### Table of ionisation energy, electron affinity and band gap for films with (0001) faces

This page collects calculated ionisation energy, electron affinity and band gap for 8 films with (0001) faces. The calculations were carried out in VASP 6.6.1 at the r2SCAN level. The crystal structures had been relaxed with PBEsol before these calculations.

| crystal | crystal structure | film | ionisation energy (eV) | electron affinity (eV) | band gap (eV) |
|---|---|---|---|---|---|
| CO2(0001) | P3_121 | 6.1 Å | 9.7 | 3.949 | 5.718 |
| Al2O3(0001) | – | 9 Å, Al at the surface | 7.0 | 1.331 | 5.686 |
| GeO2(0001) | P3_221 | 7.6 Å | 8.6 | 5.293 | 3.354 |
| Bi2O3(0001) | R-3c | 9.2 Å | 4.1 | 1.740 | 2.366 |
| Na3Sb(0001) | P6_3/mmc | 14.2 Å | 2.9 | 1.851 | 1.044 |
| Te(0001) | P3_221 | 11.9 Å | 5.3 | 5.001 | 0.349 |
| GeSn(0001) | R-3m | 21.2 Å, H-capped | 4.5 | 4.367 | 0.183 |
| CaPb2Sb2(0001) | – | 8 Å, Pb at the surface | 3.2 | 3.059 | 0.160 |

- Among the listed crystals, the band gap is largest for CO2(0001), at 5.718 eV, and smallest for CaPb2Sb2(0001), at 0.160 eV.
- When the crystals are compared by ionisation energy, those with the higher values are mostly found to have a larger band gap too.
- This does not hold for every pair. Te(0001) has a higher ionisation energy than Bi2O3(0001) (5.3 eV against 4.1 eV), but a smaller band gap (0.349 eV against 2.366 eV).